Computed distance to the site's neighbours and change in volume per atom for point defects in crystals that contain zinc

We calculated the distance to the site's neighbours and change in volume per atom of 11 point defects in crystals that contain zinc using PET-OMat-S as implemented in UPET 0.3.1. The table below collects the values.

```json
[
  {"crystal": "Ba2ZnTeO6", "crystal structure": "Fm-3m", "defect": "K-doped, cell of 30 atoms", "mean distance to neighbours (Å)": 2.946, "change in volume (%)": -0.45},
  {"crystal": "ZnAg2SiTe4", "crystal structure": "I-4", "defect": "Sb-doped, cell of 40 atoms", "mean distance to neighbours (Å)": 2.658, "change in volume (%)": -0.10},
  {"crystal": "Zn5SeS4", "crystal structure": "R3m", "defect": "Ga-doped, cell of 40 atoms", "mean distance to neighbours (Å)": 2.411, "change in volume (%)": 0.02},
  {"crystal": "Zn5Se2S3", "crystal structure": "R3m", "defect": "16.7% P", "mean distance to neighbours (Å)": 2.402, "change in volume (%)": 0.39},
  {"crystal": "ZnS", "crystal structure": "P6_3mc", "defect": "Se-doped, cell of 48 atoms", "mean distance to neighbours (Å)": 2.450, "change in volume (%)": 0.68},
  {"crystal": "Zn3Cd2SeS4", "crystal structure": "R3m", "defect": "6.25% As", "mean distance to neighbours (Å)": 2.508, "change in volume (%)": 0.85},
  {"crystal": "ZnCd3Se2S2", "crystal structure": "P3m1", "defect": "Ga-doped, cell of 32 atoms", "mean distance to neighbours (Å)": 2.543, "change in volume (%)": 0.90},
  {"crystal": "MgZn3S4", "crystal structure": "Pmm2", "defect": "12.5% P, +3% biaxial strain in the (001) plane", "mean distance to neighbours (Å)": 2.436, "change in volume (%)": 1.00},
  {"crystal": "ZnO", "crystal structure": "wurtzite", "defect": "As-doped, cell of 48 atoms", "mean distance to neighbours (Å)": 2.072, "change in volume (%)": 1.27},
  {"crystal": "Mg2ZnO3", "crystal structure": "P-3m1", "defect": "Cd-doped, cell of 36 atoms", "mean distance to neighbours (Å)": 2.249, "change in volume (%)": 2.24},
  {"crystal": "Rb3KZnP2", "crystal structure": "R3m", "defect": "25% Se", "mean distance to neighbours (Å)": 2.381, "change in volume (%)": 4.34}
]
```

Broadly, the crystals with the larger changes in volume per atom were those with the smaller distances to the site's neighbours. Not every pair followed this tendency. Ga-doped ZnCd3Se2S2 had the larger change in volume per atom (0.90 % against 0.02 % for Ga-doped Zn5SeS4), yet its distance to the site's neighbours was larger: 2.543 Å against 2.411 Å. Among these crystals, K-doped Ba2ZnTeO6 had the largest distance to the site's neighbours, at 2.946 Å, and As-doped ZnO the smallest, at 2.072 Å.